The following table contains calculated density, volume per atom and formation energy for 20 crystals of space group Pm that contain carbon. The calculations were done with PBEsol in VASP 6.6.1. The mean atomic mass in the table is not a result of the calculations but follows directly from the chemical formula.

| crystal | density (g/cm³) | volume per atom (Å³) | formation energy (eV/atom) | mean atomic mass (u) |
|---|---|---|---|---|
| Si2C | 2.9 | 13.1 | 0.40 | 23 |
| Si3SnC4 | 3.0 | 17.1 | 0.70 | 31 |
| NbSi5SnC5 | 4.2 | 13.6 | 0.12 | 34 |
| Si12Ge3C | 3.1 | 19.1 | 0.11 | 35 |
| Ti4NbRuC3N3 | 6.5 | 9.9 | -1.01 | 39 |
| Ti3GeSnC3 | 5.1 | 15.2 | 0.23 | 46 |
| Si5Ge5SnC | 4.3 | 20.2 | 0.22 | 53 |
| HfSiC2 | 8.3 | 11.5 | -0.32 | 58 |
| Zr3HfNb2C3N3 | 8.5 | 11.6 | -1.37 | 60 |
| Hf2TiCN2 | 11.2 | 11.0 | -1.67 | 74 |
| HfTa2Mo3C6 | 11.6 | 10.8 | -0.37 | 75 |
| ScRh6Se2C2 | 9.2 | 13.9 | -0.16 | 77 |
| TiNb5W2C4 | 9.7 | 13.2 | -0.50 | 77 |
| Hf4Nb2C3N3 | 11.8 | 11.4 | -1.40 | 81 |
| Ga2In3Tl3C6 | 8.3 | 16.8 | 1.15 | 84 |
| Ta4NbV3C4 | 11.2 | 12.6 | -0.56 | 85 |
| SiSnPbC | 6.8 | 22.4 | 0.88 | 92 |
| HfTa2W3C6 | 14.9 | 10.8 | -0.33 | 97 |
| In3Tl5C6 | 9.4 | 18.1 | 1.34 | 103 |
| Hf6CN3 | 13.6 | 13.8 | -1.46 | 112 |

In3Tl5C6 has the highest formation energy in the table, at 1.34 eV/atom, while the lowest formation energy, -1.67 eV/atom, belongs to Hf2TiCN2. Looking at the formation energies and volumes per atom together, a higher formation energy is mostly accompanied by a larger volume per atom. The tendency does not hold for HfTa2W3C6 and Hf6CN3. The formation energy of HfTa2W3C6 is higher (-0.33 eV/atom, against -1.46 eV/atom for Hf6CN3). Its volume per atom is smaller (10.8 Å³, against 13.8 Å³).